The values in the table are not measured but calculated: densities of states near the Fermi level for 14 crystals that contain iron, obtained with PBEsol in Quantum ESPRESSO. Before these calculations, the structures were relaxed with a different method, PBE. The mean atomic mass is taken from the formula, not computed in the calculations.

```
crystal             DOS within 0.2 eV of the Fermi level (states/eV per atom)  mean atomic mass (u)
Fe2RuBiO6 (R3)                                                           0.53                 51.77
ZrFePdSi2 (I-4m2)                                                        0.55                 61.93
CaFeCoAs2 (I-4m2)                                                        0.56                 60.94
CaFeCoP2 (I-4m2)                                                         0.56                 43.36
FeRuBi2O6 (R3)                                                           0.66                 67.09
FeCoNi (P2/m)                                                            0.81                 57.82
CaFeCoBi2 (I-4m2)                                                        0.88                114.56
MnFeCoNi (Pmmm)                                                          0.89                 57.10
Mn2FeSnC (P4/mmm)                                                        0.90                 59.29
CaFeCoSb2 (I-4m2)                                                        0.95                 79.68
MnFeNiPd (Pmmm)                                                          1.01                 68.97
FeNiPdPt (Cmmm)                                                          1.03                104.01
FePt3 (Cu3Au type)                                                       1.06                160.27
FePb (P2_13)                                                             1.08                131.52
```

- Crystals with a higher density of states near the Fermi level mostly have a higher mean atomic mass as well.
- Check MnFeCoNi and ZrFePdSi2 for yourself. MnFeCoNi has the higher density of states near the Fermi level (0.89 states/eV per atom, against 0.55 states/eV per atom for ZrFePdSi2), yet its mean atomic mass (57.10 u) is lower than that of ZrFePdSi2 (61.93 u).
- The density of states near the Fermi level is 0.88 states/eV per atom for CaFeCoBi2 and 0.89 states/eV per atom for MnFeCoNi, nearly the same. The mean atomic mass, however, is 114.56 u for the first and 57.10 u for the second.